Calculated Debye temperature, Young's modulus, volume per atom and maximum zone-centre phonon frequency without LO shift of crystals of three elements

The table below lists the Debye temperature, Young's modulus, volume per atom and maximum zone-centre phonon frequency without LO shift of 16 crystals of three elements, as they were calculated with SevenNet-l3i5 in SevenNet 0.13.0.

```
crystal       structure  elastic Debye temperature (K)  Young's modulus (GPa)  volume per atom (Å³)  max. phonon at Γ, no LO shift (cm⁻¹)
CrMoC2             Pmm2                            747                    446                   9.5                                626.55
NbMoN2            P-6m2                            481                    232                  10.6                                681.91
HfWN2             P-3m1                            391                    267                  11.3                                477.85
B3AsO6               C2                            482                     80                  11.3                               1407.75
TiMoC              P3m1                            499                    219                  12.7                                618.58
Cd4CF4           I4/mmm                            239                     57                  14.3                                427.01
TiNiGe     half-Heusler                            385                    145                  14.8                                284.73
CoAu2Rh            C2/m                            221                    111                  15.6                                212.56
TiNbAl4            Amm2                            414                    112                  16.1                                343.29
BaPd4O8            R-3m                            316                     82                  16.2                                541.32
AlGaCu     half-Heusler                            277                     66                  16.3                                231.57
TaWGe              I4mm                            272                    172                  16.4                                193.58
BaZn4Si3         P4/mmm                            256                     58                  19.5                                307.26
TiSnS4               Pc                            280                     56                  19.8                                322.37
Ga2In3As5          Imm2                            241                     64                  27.2                                224.59
GaTlSb2           P-4m2                            134                     29                  34.4                                178.85
```

Crystals with a higher Young's modulus tended to have a smaller volume per atom. This did not hold for TaWGe and Cd4CF4. The Young's modulus of TaWGe was higher (172 GPa against 57 GPa), while its volume per atom was larger (16.4 Å³ against 14.3 Å³). The tendency was likewise broken by TiNiGe when set beside B3AsO6. Its Young's modulus was higher, 145 GPa as opposed to 80 GPa for B3AsO6, while its volume per atom was larger, 14.8 Å³ as opposed to 11.3 Å³. The mean Young's modulus was 299 GPa for the 3 crystals that contain molybdenum and 100 GPa for the others.